# Computed lattice parameter a and density for crystals of space group P4mm that contain nitrogen

We calculated the lattice parameter a and density of 8 crystals of space group P4mm that contain nitrogen with PBEsol, using VASP, and collected the results in this table. The mean atomic mass column comes straight from the chemical formula, not from the calculations.

```
crystal       a (Å)  density (g/cm³)  mean atomic mass (u)
In3Au3Sb2N2  4.3035            9.958                 120.7
Y2ScInN4     3.3523            6.195                  49.2
Sr2GaAsN4    3.8110            5.550                  47.0
Y2ScGaN4     3.3277            5.745                  43.6
Sr2GaPN4     3.7174            5.236                  41.5
HfSi3CN3     2.8272            7.017                  39.6
Y2ScAlN4     3.3081            5.124                  38.2
YSc4AlN6     3.1921            4.602                  31.6
```

There is a general tendency here: the density is mostly higher where the mean atomic mass is higher. Compare Sr2GaAsN4 with HfSi3CN3. Although the mean atomic mass of Sr2GaAsN4 is higher (47.0 u against 39.6 u), its density is lower, at 5.550 g/cm³ against 7.017 g/cm³. Why is Sr2GaAsN4 less dense than HfSi3CN3 when its atoms are heavier? Its volume per atom is 14.060 Å³, against 9.370 Å³ for HfSi3CN3. Density is mean atomic mass divided by that volume, so the larger volume decides it. The mean density is 5.417 g/cm³ across the 4 crystals that contain yttrium, compared with 6.940 g/cm³ across the others.